The values of effective hole mass and minimum direct gap below were calculated, not measured. They cover 10 crystals that contain magnesium and were obtained with GLLB-SC in GPAW. The crystal structures were relaxed beforehand with PBEsol.

```
crystal             hole mass (mₑ)  minimum direct gap (eV)
MgCdHgSe3 (P3m1)              0.21                      1.0
MgPb3Te2Se2 (P3m1)            1.01                      1.9
MgPbSe2 (P3m1)                0.59                      2.6
Mg2PBr (P-6m2)                0.77                      2.9
Mg5Cd3Se8 (P222)              0.50                      3.4
MgZn2O3 (I-4m2)               0.89                      3.5
Mg3CdSeS3 (P3m1)              0.71                      4.0
MgZn2Be2O5 (Cm)               1.93                      4.6
CaMg3H8 (Immm)                1.06                      6.4
MgF2 (fluorite)               2.30                     12.2
```

For the effective hole mass, MgCdHgSe3 marks the low end of the table and MgF2 the high end. Where the effective hole mass is larger, the minimum direct gap is usually larger too. MgPb3Te2Se2 and Mg5Cd3Se8 go against the tendency. The effective hole mass is larger for MgPb3Te2Se2, at 1.01 mₑ against 0.50 mₑ. Its minimum direct gap is still smaller, at 1.9 eV against 3.4 eV.